**Minimum direct gap, electron affinity and ionisation energy of films with (100) faces**

The table below gives the minimum direct gap, electron affinity and ionisation energy of 16 films with (100) faces, calculated with HSEsol in VASP. The geometries used here are not relaxed with the same method as the properties. They come from an earlier relaxation with PBE.

\begin{tabular}{lrrrrr}
\hline
crystal & crystal structure & film & minimum direct gap (eV) & electron affinity (eV) & ionisation energy (eV) \\
\hline
HfTiO4(100) & Pmn2\_1 & 5.9 Å & 5.740 & 3.030 & 8.76 \\
CaHfTeO2(100) & I4mm & 3.8 Å & 2.420 & 2.447 & 4.87 \\
Al2O3(100) & C2/m & 5.8 Å & 5.912 & 2.446 & 8.32 \\
ZnCd2S3(100) & I-4m2 & 8.1 Å & 2.720 & 3.955 & 6.67 \\
TiO2(100) & – & 9 Å, O at the surface & 3.926 & 4.893 & 8.82 \\
SnPb4SeS4(100) & I4mm & 8.5 Å & 1.758 & 3.345 & 5.07 \\
AlB2N3(100) & Imm2 & 5.5 Å & 4.242 & 2.770 & 6.71 \\
Cd2HgTe2Se(100) & I-4m2 & 9.2 Å & 1.527 & 4.260 & 5.79 \\
Na2MgZnSb2(100) & – & 9 Å, Mg at the surface & 0.875 & 2.982 & 3.86 \\
ZrGeO4(100) & I-4m2 & 7.7 Å & 4.594 & 3.619 & 7.90 \\
LiAgF2(100) & Pmn2\_1 & 9.4 Å & 3.271 & 4.610 & 7.39 \\
HfNF(100) & Pmn2\_1 & 6.6 Å & 3.231 & 2.408 & 5.64 \\
InTe(100) & I4/mcm & 8.6 Å & 1.074 & 4.491 & 5.51 \\
Na4MgTe2Cl2(100) & I4/mmm & 8.8 Å & 2.300 & 2.898 & 4.81 \\
Al2SbAs(100) & P-4m2 & 19.1 Å & 1.759 & 4.132 & 5.38 \\
Na2ZnHgSb2(100) & – & 9 Å, Hg at the surface & 0.229 & 3.468 & 3.70 \\
\hline
\end{tabular}

As a rule, though not without exceptions, the crystals with a higher ionisation energy are also those with a larger minimum direct gap. An exception is Cd2HgTe2Se(100) compared with CaHfTeO2(100): although the ionisation energy of Cd2HgTe2Se(100) is higher (5.79 eV against 4.87 eV), its minimum direct gap is smaller (1.527 eV against 2.420 eV). In terms of minimum direct gap, Al2O3(100) (5.912 eV) and Na2ZnHgSb2(100) (0.229 eV) mark the two ends of the range. Splitting the table, the 5 entries that contain oxygen average 4.518 eV in minimum direct gap, compared with 2.090 eV for the others.